For 8 crystals of three elements, the minimum direct gaps were calculated with PBEsol using Quantum ESPRESSO 7.5. The results are given in the table. The calculations used crystal structures that had been relaxed with PBE. Unlike the other columns, the mean atomic mass was derived from the formula.

| crystal | structure | mean atomic mass (u) | minimum direct gap (eV) |
|---|---|---|---|
| BeSO4 | I-4 | 17.51 | 7.02 |
| Mg2PCl | P3m1 | 28.76 | 1.67 |
| Ga2CdO4 | spinel | 45.12 | 1.57 |
| MnAl2O4 | spinel | 24.70 | 2.22 |
| Ru4Si3Ge | R3 | 70.15 | 0.28 |
| ZnSiN2 | R3m | 30.37 | 0.60 |
| BaSrH4 | P4/mmm | 38.16 | 0.84 |
| VGaO4 | Cmmm | 30.78 | 0.41 |

The minimum direct gap ranges from 0.28 eV for Ru4Si3Ge to 7.02 eV for BeSO4. For most pairs of crystals in the table, the one with the higher mean atomic mass has the smaller minimum direct gap.

Ga2CdO4 and ZnSiN2 do not follow this trend. Ga2CdO4 has the higher mean atomic mass (45.12 u against 30.37 u), but its minimum direct gap is larger (1.57 eV against 0.60 eV). The mean minimum direct gap is 2.81 eV over the 4 entries that contain oxygen and 0.85 eV over all other entries.